Calculated electron affinity, band gap and surface energy of films with (001) faces that contain oxygen

The calculations used r2SCAN as implemented in GPAW. They were carried out for 19 films with (001) faces that contain oxygen. The table gives the resulting electron affinity, band gap and surface energy.

| crystal | crystal structure | film | electron affinity (eV) | band gap (eV) | surface energy (J/m²) |
|---|---|---|---|---|---|
| SiO2(001) | rutile | 6.7 Å | 3.84 | 3.324 | 2.984 |
| TaNO(001) | P2_1/c | 10.3 Å | 4.99 | 2.211 | 1.852 |
| Al4GeO8(001) | C2/m | 15.2 Å | 4.09 | 2.776 | 1.695 |
| HfSnO4(001) | P2_1/c | 5.3 Å | 4.00 | 3.142 | 1.530 |
| ScNbO4(001) | P2/c | 7.6 Å | 3.58 | 3.189 | 1.474 |
| ZrO2(001) | P2_1/c | 5.2 Å | 3.01 | 4.379 | 1.356 |
| TiO2(001) | I4_1/amd | 4.8 Å | 4.19 | 2.211 | 1.292 |
| ZrGeO4(001) | I4_1/a | 10.5 Å | 3.38 | 4.445 | 1.147 |
| SnO2(001) | Fd-3m | 8.9 Å | 4.89 | 1.652 | 1.046 |
| MgTiO3(001) | C2/m | 6.4 Å | 3.56 | 3.536 | 0.644 |
| BaCuO2(001) | Cmcm | 8.0 Å | 2.87 | 0.776 | 0.637 |
| GeSnO4(001) | I4_1/a | 10.7 Å | 6.26 | 1.931 | 0.634 |
| CaMoO4(001) | I4_1/a | 8.5 Å | 4.04 | 3.699 | 0.557 |
| BiVO4(001) | I4_1/a | 8.7 Å | 5.22 | 2.200 | 0.498 |
| CaSO4(001) | Cmcm | 3.5 Å | 1.52 | 5.619 | 0.467 |
| BaGeO3(001) | P2_12_12_1 | 12.8 Å | 1.27 | 4.120 | 0.420 |
| AgReO4(001) | I4_1/a | 11.3 Å | 5.11 | 2.214 | 0.282 |
| NaReO4(001) | I4_1/a | 5.8 Å | 4.30 | 4.070 | 0.235 |
| CsClO4(001) | F-43m | 16.2 Å | 1.09 | 6.309 | 0.068 |

Where the band gap is larger, the electron affinity is mostly smaller. An exception appears with NaReO4(001) and BaCuO2(001). With 4.070 eV, NaReO4(001) has the larger band gap, while BaCuO2(001) has 0.776 eV. The electron affinity of NaReO4(001), 4.30 eV, is larger than the 2.87 eV of BaCuO2(001).